### Data memo: surface energy and mean nearest-neighbour distance of films that contain caesium

The table lists the surface energy and mean nearest-neighbour distance of 9 films that contain caesium, calculated with PET-OMAD-S in UPET 0.3.1.

```
crystal,crystal structure,film,surface energy (J/m²),mean nearest-neighbour distance (Å)
CsRb3(110),Fm-3m,4.0 Å,0.07,4.87
Cs5Br4Cl(100),I4/m,22.6 Å,0.11,3.47
CsCl(001),rock salt,10.3 Å,0.08,3.41
CsRbCl2(10-10),P-3m1,4.0 Å,0.14,3.16
CsCd4As3(11-20),R-3m,9.0 Å,0.37,2.77
Cs2SnCl6(111),Fm-3m,6.0 Å,0.05,2.69
CsGaSe3(010),P2_1/c,12.8 Å,0.09,2.63
Cs2InAgF6(110),Fm-3m,6.4 Å,0.29,2.27
CsSbF6(11-20),R-3,12.2 Å,0.07,2.06
```

In this table, the mean nearest-neighbour distance and the surface energy show no clear relation.